### Elastic constant C33, elastic constant C44 and minimum optical phonon frequency calculated for crystals of space group P-3m1

For each of 12 crystals of space group P-3m1, the following table gives the elastic constant C33, elastic constant C44 and minimum optical phonon frequency as calculated with PET-OMat-S in UPET 0.3.1.

```
crystal     C33 (GPa)  C44 (GPa)  min. optical phonon at Γ (cm⁻¹)
Hf2TaC3         471.6        204                              103
Nb4Cr2C3        390.1         59                               52
Al3Co2          272.3         72                              194
NbAlSiC         230.4          4                               28
NiIr2Si6        222.9         39                               68
Co2PtSi6        206.1         53                               71
NiAgSb2         135.5         31                               86
LaAl2As2        128.4         46                              107
AgPtSn2         119.9         27                               61
AlAgTe2          74.7          2                               49
MgPb2Te2Se       63.9         29                               42
Ag2Pb3           61.1          9                               43
```

There is a general tendency for the elastic constant C44 to be higher where the minimum optical phonon frequency is higher. One deviation concerns NiAgSb2 and Nb4Cr2C3, where the minimum optical phonon frequency is higher for NiAgSb2 (86 cm⁻¹, compared with 52 cm⁻¹ for Nb4Cr2C3) but the elastic constant C44 of NiAgSb2 (31 GPa) is lower than that of Nb4Cr2C3 (59 GPa). Across the table, the minimum optical phonon frequency ranges from 28 cm⁻¹ for NbAlSiC to 194 cm⁻¹ for Al3Co2.